**Crystals of three elements and their formation energy and density**

Set out below are the formation energy and density of 8 crystals of three elements. Every value was calculated with VASP, using r2SCAN.

```
crystal    structure  formation energy (eV/atom)  density (g/cm³)
CdPbO3          R-3c                      -0.942            8.370
Zr6Ga2Ni       P-62m                      -0.455            6.902
LaLuSe3         C2/m                      -2.098            6.421
TaAlO4          C2/m                      -3.241            6.390
Al6AuSn       P4/nmm                       0.070            5.697
Al2GaTe3        C2/m                      -0.253            5.527
Ti5Al10Ru       P4mm                      -0.490            4.100
Mg2ZnO3       P6_3mc                      -2.506            3.800
```

Of the crystals in the table, CdPbO3 has the highest density, at 8.370 g/cm³, and Mg2ZnO3 the lowest, at 3.800 g/cm³. One looks in vain here for a systematic link between the formation energy and the density.